### Table of volume per atom, density and formation energy for crystals that contain zirconium

The following table holds the volume per atom, density and formation energy of 11 crystals that contain zirconium. The values come from calculations in the unnamed code with HSE06. The calculations do not determine the mean atomic mass, which the formula gives.

| crystal | volume per atom (Å³) | mean atomic mass (u) | density (g/cm³) | formation energy (eV/atom) |
|---|---|---|---|---|
| ZrTaV4 (Cm) | 15.55 | 79 | 8.473 | -0.0217 |
| ZrHfPb4 (P-1) | 25.02 | 183 | 12.149 | -0.0384 |
| ZrCdCu2Te4 (Aem2) | 30.90 | 105 | 5.650 | -0.4397 |
| Zr2Ti2SiGe (P4mm) | 18.02 | 63 | 5.821 | -0.4622 |
| Zr3AlN (Cmcm) | 17.33 | 63 | 6.032 | -1.0909 |
| ZrSnO4 (Pc) | 11.74 | 46 | 6.459 | -2.5951 |
| Zr5TiO6 (P-6) | 12.26 | 50 | 6.774 | -2.7507 |
| Zr2TiGeO8 (Cmm2) | 11.23 | 36 | 5.308 | -2.9368 |
| MgZrTiO5 (Cmc2_1) | 12.33 | 30 | 4.098 | -3.2478 |
| Mg2Zr3TiO10 (Cm) | 12.87 | 33 | 4.275 | -3.3013 |
| Ba2ZrHfO6 (P4/mmm) | 14.64 | 64 | 7.262 | -3.4392 |

The density ranges from 4.098 g/cm³ for MgZrTiO5 to 12.149 g/cm³ for ZrHfPb4. Ordering the crystals by density shows that the mean atomic mass is generally higher where the density is higher.

The tendency does not hold for Zr5TiO6 compared with ZrCdCu2Te4. Although the density of Zr5TiO6 is higher, at 6.774 g/cm³ against 5.650 g/cm³, its mean atomic mass of 50 u is lower than the 105 u of ZrCdCu2Te4. The lower density of ZrCdCu2Te4 comes from its larger volume per atom: 30.90 Å³, compared with 12.26 Å³ for Zr5TiO6. This outweighs the heavier atoms of ZrCdCu2Te4. The comparison of ZrSnO4 with Zr2Ti2SiGe gives a further exception. Although the density of ZrSnO4 is higher (6.459 g/cm³ against 5.821 g/cm³), its mean atomic mass is lower than that of Zr2Ti2SiGe (46 u against 63 u). Zr2Ti2SiGe has the heavier atoms, yet it is less dense than ZrSnO4. Its atoms take up more room, 18.02 Å³ per atom against 11.74 Å³. Since density is mean atomic mass divided by volume per atom, this accounts for the difference. The mean density is 5.255 g/cm³ among the 5 crystals that contain titanium and 7.671 g/cm³ among the others. Whether each of these crystals can be made is not settled by such calculations, and some of them exist only on paper.